We calculated the minimum direct gap, minimum optical phonon frequency and maximum zone-centre phonon frequency without LO shift for 8 crystals of space group P6_3/mmc and collected the results in the table below. The method was PBEsol, and the program was VASP 6.6.1. Unlike the other columns, the mean atomic mass needed no calculation. We worked it out from the formula.

```
crystal  minimum direct gap (eV)  mean atomic mass (u)  min. optical phonon at Γ (cm⁻¹)  max. phonon at Γ, no LO shift (cm⁻¹)
SiO2                         5.5                 20.03                            -80.6                                1244.6
ZnMoN2                       1.5                 47.34                             67.5                                 722.6
NaGaO2                       1.4                 31.18                           -147.5                                 649.9
Sc2SO2                       2.7                 30.79                            100.4                                 605.2
LiTaS2                       1.7                 63.00                             47.5                                 467.4
SiSn                         0.3                 73.40                             40.7                                 447.7
YN                           0.9                 51.46                            119.5                                 437.3
Li3Bi                        0.9                 57.45                             38.0                                 404.6
```

As a rule, a higher mean atomic mass went along with a smaller minimum direct gap in this table. The rule was a tendency, and it had exceptions. The trend breaks for LiTaS2 and NaGaO2. Although the mean atomic mass of LiTaS2 is higher (63.00 u, compared with 31.18 u for NaGaO2), the minimum direct gap of LiTaS2 is larger (1.7 eV, compared with 1.4 eV). Looking down the minimum direct gap column, we found the largest value for SiO2 (5.5 eV) and the smallest for SiSn (0.3 eV). When we read the phonon table, we treated every negative frequency as an imaginary one. An imaginary frequency indicated that the structure was not stable in this form.